Results for films that contain copper: mean nearest-neighbour distance and surface energy

Runs with MACE-MPA-0+D3(BJ) in MACE give the mean nearest-neighbour distance and surface energy of 17 films that contain copper shown below.

| crystal | crystal structure | film | mean nearest-neighbour distance (Å) | surface energy (J/m²) |
|---|---|---|---|---|
| Cu2GeSe3(010) | Cc | 6.0 Å | 2.38 | 0.58 |
| InCuSeS(010) | Cc | 8.1 Å | 2.35 | 0.60 |
| CuBiSeO(100) | P4/nmm | 5.9 Å | 2.32 | 0.80 |
| CuInS2(110) | I-42d | 5.8 Å | 2.30 | 0.68 |
| LaCuSO(100) | P4/nmm | 6.0 Å | 2.26 | 1.19 |
| Cu2GeS3(010) | Cc | 17.0 Å | 2.23 | 0.75 |
| CsCuO(100) | Cmcm | 5.9 Å | 2.17 | 0.30 |
| RbKCu2O4(010) | Amm2 | 11.7 Å | 2.05 | 0.41 |
| InCu3O2(100) | P2 | 4.5 Å | 1.92 | 0.90 |
| InCuO2(11-20) | P6_3/mmc | 5.0 Å | 1.90 | 1.15 |
| LaCuO2(10-10) | R-3m | 7.8 Å | 1.90 | 1.67 |
| ScInCu2O4(010) | C2/m | 4.9 Å | 1.90 | 1.30 |
| AlInCu2O4(010) | C2/m | 6.1 Å | 1.88 | 1.08 |
| AlIn2Cu3O6(100) | C2/m | 7.1 Å | 1.87 | 1.92 |
| ScAlCu2O4(010) | C2/m | 4.5 Å | 1.85 | 1.44 |
| Cu2O(111) | Pn-3m | 4.9 Å | 1.85 | 1.14 |
| CuRhO2(10-10) | R-3m | 4.5 Å | 1.84 | 1.32 |

Crystals with a higher surface energy tend to have a smaller mean nearest-neighbour distance. Not every pair follows the rule. The surface energy of CuBiSeO(100) is higher than that of RbKCu2O4(010), 0.80 J/m² against 0.41 J/m², yet its mean nearest-neighbour distance, 2.32 Å, is larger than that of RbKCu2O4(010), 2.05 Å. LaCuO2(10-10) and Cu2O(111) likewise go against the tendency. The surface energy of LaCuO2(10-10) is higher (1.67 J/m² against 1.14 J/m²), while its mean nearest-neighbour distance is larger (1.90 Å against 1.85 Å for Cu2O(111)). Of all entries, Cu2GeSe3(010) has the largest mean nearest-neighbour distance, 2.38 Å, and CuRhO2(10-10) the smallest, 1.84 Å.